# Crystals with the half-Heusler structure, with lattice parameter a, band gap and formation energy

Given below are lattice parameter a, band gap and formation energy of 12 crystals with the half-Heusler structure, as calculated with SCAN using GPAW 26.7.0.

```
crystal	a (Å)	band gap (eV)	formation energy (eV/atom)
CsNaSe	7.85	1.9	-1.0579
NaSrSb	7.62	2.0	-0.8962
KNaSe	7.26	2.6	-1.2030
NaSrAs	7.19	1.8	-0.9972
NaSrP	7.03	2.0	-0.9627
NbInPt	6.18	0.9	-0.7451
ZrPtGe	6.12	1.5	-1.3378
HfNiSn	6.03	0.5	-0.7699
LiAlGe	5.98	0.2	-0.3324
NbGaPt	5.98	0.8	-0.9357
HfNiGe	5.78	0.7	-0.8798
HfNiSi	5.73	0.9	-0.8751
```

Of all entries, CsNaSe has the largest lattice parameter a (7.85 Å) and HfNiSi the smallest (5.73 Å). Where the lattice parameter a is larger, the band gap is usually larger as well. The trend is not followed by HfNiSn and HfNiSi. The lattice parameter a of HfNiSn is larger (6.03 Å, against 5.73 Å for HfNiSi), while the band gap of HfNiSn, at 0.5 eV, is smaller than the 0.9 eV of HfNiSi. A mean lattice parameter a of 7.39 Å is found for the 5 crystals that contain sodium, against 5.97 Å for the rest. The lattice parameter a increases at each step down the group: HfNiSi 5.73 Å, HfNiGe 5.78 Å, HfNiSn 6.03 Å.